**Films with (100) faces: calculated mean nearest-neighbour distance, surface energy and work function**

We calculated the mean nearest-neighbour distance, surface energy and work function of 16 films with (100) faces with PBE, using VASP, and the results are collected in the following table.

<table>
<tr><th>crystal</th><th>crystal structure</th><th>film</th><th>mean nearest-neighbour distance (Å)</th><th>surface energy (J/m²)</th><th>work function (eV)</th></tr>
<tr><td>WMo(100)</td><td>Cmmm</td><td>6.3 Å</td><td>2.61</td><td>3.6</td><td>3.99</td></tr>
<tr><td>TaNbN2(100)</td><td>Imm2</td><td>8.9 Å</td><td>2.16</td><td>3.0</td><td>4.26</td></tr>
<tr><td>CoIrRu2(100)</td><td>I4/mmm</td><td>5.6 Å</td><td>2.57</td><td>2.9</td><td>4.98</td></tr>
<tr><td>MgW(100)</td><td>Cmmm</td><td>11.8 Å</td><td>2.70</td><td>1.8</td><td>3.61</td></tr>
<tr><td>Hf2Ag(100)</td><td>I4/mmm</td><td>6.4 Å</td><td>2.98</td><td>1.8</td><td>3.54</td></tr>
<tr><td>Cu2Pt(100)</td><td>C2/m</td><td>11.9 Å</td><td>2.58</td><td>1.7</td><td>4.88</td></tr>
<tr><td>Mn2SiGe(100)</td><td>P2_1</td><td>13.9 Å</td><td>2.36</td><td>1.5</td><td>4.30</td></tr>
<tr><td>Al6Cu(100)</td><td>C2/m</td><td>13.3 Å</td><td>2.68</td><td>1.0</td><td>4.33</td></tr>
<tr><td>Ag(100)</td><td>C2/m</td><td>5.9 Å</td><td>2.85</td><td>0.9</td><td>4.13</td></tr>
<tr><td>CoSbO4(100)</td><td>I-4m2</td><td>7.8 Å</td><td>1.92</td><td>0.8</td><td>5.57</td></tr>
<tr><td>ScAuGe(100)</td><td>P4/nmm</td><td>9.5 Å</td><td>2.72</td><td>0.7</td><td>3.77</td></tr>
<tr><td>MgZn(100)</td><td>Pmmn</td><td>7.8 Å</td><td>2.77</td><td>0.7</td><td>3.50</td></tr>
<tr><td>TiGaSb(100)</td><td>Fdd2</td><td>5.3 Å</td><td>2.63</td><td>0.7</td><td>4.36</td></tr>
<tr><td>InCu3O2(100)</td><td>P2</td><td>13.7 Å</td><td>1.93</td><td>0.4</td><td>3.98</td></tr>
<tr><td>InBi(100)</td><td>P4/nmm</td><td>7.4 Å</td><td>3.25</td><td>0.4</td><td>3.98</td></tr>
<tr><td>CsRb(100)</td><td>P4/mmm</td><td>13.9 Å</td><td>5.16</td><td>0.1</td><td>2.13</td></tr>
</table>

The work function is largest for CoSbO4(100) (5.57 eV) and smallest for CsRb(100) (2.13 eV). In general, a larger mean nearest-neighbour distance is accompanied by a smaller work function. One departure from the trend involves TiGaSb(100) and InCu3O2(100): TiGaSb(100) has the larger mean nearest-neighbour distance of the two (2.63 Å versus 1.93 Å) but the larger work function (4.36 eV versus 3.98 eV). A similar mean nearest-neighbour distance does not imply a similar work function, as CoSbO4(100) (1.92 Å, 5.57 eV) and InCu3O2(100) (1.93 Å, 3.98 eV) show.